**Results for crystals of space group P2_1: bulk modulus, formation energy and shear modulus**

The table below lists the bulk modulus, formation energy and shear modulus of 18 crystals of space group P2_1, as they were calculated with PET-OMat-S in UPET. Whether every one of these crystals could be made was not settled by such calculations. Some were known only on paper.

| crystal | bulk modulus (GPa) | formation energy (eV/atom) | shear modulus (GPa) |
|---|---|---|---|
| GaFe2P | 153 | −0.2846 | 85.1 |
| CoPtSi2 | 190 | −0.4372 | 38.7 |
| Pt2BiP3 | 139 | −0.3959 | 71.1 |
| Ni2BiAsP2 | 106 | −0.1592 | 46.0 |
| CoIrSi2 | 234 | −0.5720 | 80.1 |
| MnCrAlSb | 115 | 0.0751 | 48.5 |
| VMnSi2 | 167 | −0.4403 | 101.0 |
| MnFeGe2 | 120 | −0.1152 | 75.3 |
| CrCoGe2 | 140 | −0.0751 | 73.6 |
| Ni2Sb2PCl | 80 | −0.2495 | 31.6 |
| FePtGe2 | 117 | −0.1489 | 39.6 |
| Pt2Bi3P | 89 | −0.2084 | 25.4 |
| Na5YSe2S2 | 22 | −1.2940 | 8.9 |
| Na5AlSe2S2 | 22 | −1.1294 | 7.3 |
| SiGe | 59 | 0.0167 | 47.5 |
| NbMnGe2 | 126 | −0.1936 | 60.8 |
| FeMoGe2 | 147 | −0.0512 | 73.4 |
| Co2SbAsSe2 | 117 | −0.3111 | 72.8 |

In this table, knowing the shear modulus of a crystal said little about its formation energy. Of all the crystals listed, MnCrAlSb had the highest formation energy and Na5YSe2S2 the lowest. Splitting the table into the 3 crystals that contain selenium and the rest gave mean values of the formation energy of −0.9115 eV/atom and −0.2160 eV/atom, respectively.